Calculated densities of states near the Fermi level for crystals that contain carbon

We ran rev-vdW-DF2 calculations in CP2K on 18 crystals that contain carbon, and the table shows the resulting densities of states near the Fermi level. Structure relaxation was done separately with PBEsol before the calculations shown here. The mean atomic mass in the table was not calculated but simply worked out from each formula.

```json
[
  {"crystal": "HfWC", "structure": "P3m1", "DOS within 0.2 eV of the Fermi level (states/eV per atom)": 0.311, "mean atomic mass (u)": 124.78},
  {"crystal": "Ta2C", "structure": "CdI2 type", "DOS within 0.2 eV of the Fermi level (states/eV per atom)": 0.229, "mean atomic mass (u)": 124.64},
  {"crystal": "Ta3CN2", "structure": "Amm2", "DOS within 0.2 eV of the Fermi level (states/eV per atom)": 0.220, "mean atomic mass (u)": 97.15},
  {"crystal": "Ta4GeSnC4", "structure": "P3m1", "DOS within 0.2 eV of the Fermi level (states/eV per atom)": 0.298, "mean atomic mass (u)": 96.32},
  {"crystal": "ZrWC", "structure": "P3m1", "DOS within 0.2 eV of the Fermi level (states/eV per atom)": 0.549, "mean atomic mass (u)": 95.69},
  {"crystal": "SiSnPbC", "structure": "Pmm2", "DOS within 0.2 eV of the Fermi level (states/eV per atom)": 0.297, "mean atomic mass (u)": 91.50},
  {"crystal": "Hf4NbC5", "structure": "I4/mmm", "DOS within 0.2 eV of the Fermi level (states/eV per atom)": 0.205, "mean atomic mass (u)": 86.69},
  {"crystal": "Ta2MoC3", "structure": "P-3m1", "DOS within 0.2 eV of the Fermi level (states/eV per atom)": 0.402, "mean atomic mass (u)": 82.31},
  {"crystal": "Hf2MoC2N", "structure": "I4mm", "DOS within 0.2 eV of the Fermi level (states/eV per atom)": 0.352, "mean atomic mass (u)": 81.83},
  {"crystal": "Hf2NbC2N", "structure": "I4mm", "DOS within 0.2 eV of the Fermi level (states/eV per atom)": 0.283, "mean atomic mass (u)": 81.32},
  {"crystal": "TiWC", "structure": "P3m1", "DOS within 0.2 eV of the Fermi level (states/eV per atom)": 0.323, "mean atomic mass (u)": 81.24},
  {"crystal": "NbPbC2", "structure": "P-3m1", "DOS within 0.2 eV of the Fermi level (states/eV per atom)": 0.369, "mean atomic mass (u)": 81.03},
  {"crystal": "Nb2InC", "structure": "P6_3/mmc", "DOS within 0.2 eV of the Fermi level (states/eV per atom)": 0.440, "mean atomic mass (u)": 78.16},
  {"crystal": "HfNbCN", "structure": "R3m", "DOS within 0.2 eV of the Fermi level (states/eV per atom)": 0.323, "mean atomic mass (u)": 74.35},
  {"crystal": "Nb2GaC", "structure": "P6_3/mmc", "DOS within 0.2 eV of the Fermi level (states/eV per atom)": 0.429, "mean atomic mass (u)": 66.89},
  {"crystal": "Nb2AlC", "structure": "P6_3/mmc", "DOS within 0.2 eV of the Fermi level (states/eV per atom)": 0.396, "mean atomic mass (u)": 56.20},
  {"crystal": "NbGaC2", "structure": "P-3m1", "DOS within 0.2 eV of the Fermi level (states/eV per atom)": 0.120, "mean atomic mass (u)": 46.66},
  {"crystal": "Si5Ge2C", "structure": "Pmm2", "DOS within 0.2 eV of the Fermi level (states/eV per atom)": 0.034, "mean atomic mass (u)": 37.21}
]
```

The mean atomic mass does not follow the density of states near the Fermi level in any recognisable pattern across this set. ZrWC shows the highest density of states near the Fermi level in this set, 0.549 states/eV per atom, and Si5Ge2C the lowest, 0.034 states/eV per atom. A clean trend appears in the series Nb2AlC 0.396 states/eV per atom, Nb2GaC 0.429 states/eV per atom, Nb2InC 0.440 states/eV per atom: as one element is exchanged for the next one down its group, the density of states near the Fermi level goes up at each step.